## Values of lattice parameter a and density calculated for crystals of space group P4/mmm that contain hydrogen

The table lists the lattice parameter a and density of 10 crystals of space group P4/mmm that contain hydrogen, calculated with PET-OMat-S in UPET 0.3.1. The mean atomic mass is not a calculated result but follows directly from the chemical formula.

| crystal | mean atomic mass (u) | a (Å) | density (g/cm³) |
|---|---|---|---|
| BaSrH4 | 38 | 4.3152 | 3.322 |
| Mg2InTlH6 | 37 | 4.0176 | 4.784 |
| InH2F | 34 | 3.7828 | 3.622 |
| K2FeAgH6 | 25 | 3.6573 | 3.341 |
| BaSrLi2H6 | 24 | 3.9089 | 3.395 |
| K2FeCuH6 | 20 | 3.5061 | 2.985 |
| SrMgH4 | 19 | 3.7303 | 2.557 |
| TiH2O | 16 | 3.6892 | 2.181 |
| SrCaLi2H6 | 15 | 3.7138 | 2.390 |
| Na4H3F | 14 | 3.3841 | 1.723 |

Ordered by mean atomic mass, the crystals fall roughly into the same order of lattice parameter a. Compared with SrMgH4, K2FeAgH6 has a higher mean atomic mass (25 u against 19 u) but a smaller lattice parameter a (3.6573 Å against 3.7303 Å), contrary to the trend. Crystals that contain strontium, 4 in number, average 3.9171 Å in lattice parameter a, while the remainder average 3.6728 Å.